# Calculated estimated Vickers hardness and elastic constant C11 for crystals of three elements

Below are estimated Vickers hardness and elastic constant C11 for 6 crystals of three elements. All values come from PW91 calculations run in VASP.

| crystal | estimated Vickers hardness (GPa) | C11 (GPa) |
|---|---|---|
| AlB2N3 (I-4m2) | 34 | 651.74 |
| AlB2As3 (I-4m2) | 11 | 211.65 |
| Si6GeSn (R3m) | 8 | 150.54 |
| Si7Ge8Sn (P-4m2) | 8 | 145.97 |
| AlGa2As3 (I-4m2) | 6 | 125.51 |
| AlGa2Sb3 (I-4m2) | 4 | 89.10 |

For most crystals, the higher the elastic constant C11, the higher the estimated Vickers hardness.